The effective hole mass and effective electron mass given here for 12 crystals that contain tin were calculated, with AM05 as the method and VASP 6.6.1 as the code. The geometries used here come from an earlier relaxation with PBEsol. Unlike the other columns, the mean atomic mass is simply worked out from the formula.

```
crystal            hole mass (mₑ)  mean atomic mass (u)  electron mass (mₑ)
LiSn2BiO6 (R3)                1.7                 54.93                0.99
SiGe2SnO8 (P-1)               1.3                 35.00                0.26
SnSiO4 (I4_1md)               1.4                 35.13                0.28
Si4GeSn3C8 (R3m)              0.5                 39.82                0.32
ZrHfSiSnO8 (Pmmm)             2.3                 45.38                0.49
TiSnPb2O6 (P4mm)              0.6                 67.70                0.51
WSnO5 (Pmc2_1)                2.8                 54.65                0.38
SiGeSn2O8 (P-1)               1.4                 38.84                0.25
HfTiSiSnO8 (Pmmm)             2.2                 41.76                0.84
TiSiSn2O8 (P3m1)              3.1                 36.78                0.73
HfSiSn2O8 (P3m1)              3.2                 47.67                0.71
SiGeSn2O6 (R3)                0.5                 43.41                0.87
```

Sorting by the effective hole mass does not put the effective electron mass in any recognisable order here. Splitting the table helps here: 4 crystals contain germanium, with a mean effective hole mass of 0.9 mₑ, while the other crystals average 2.2 mₑ.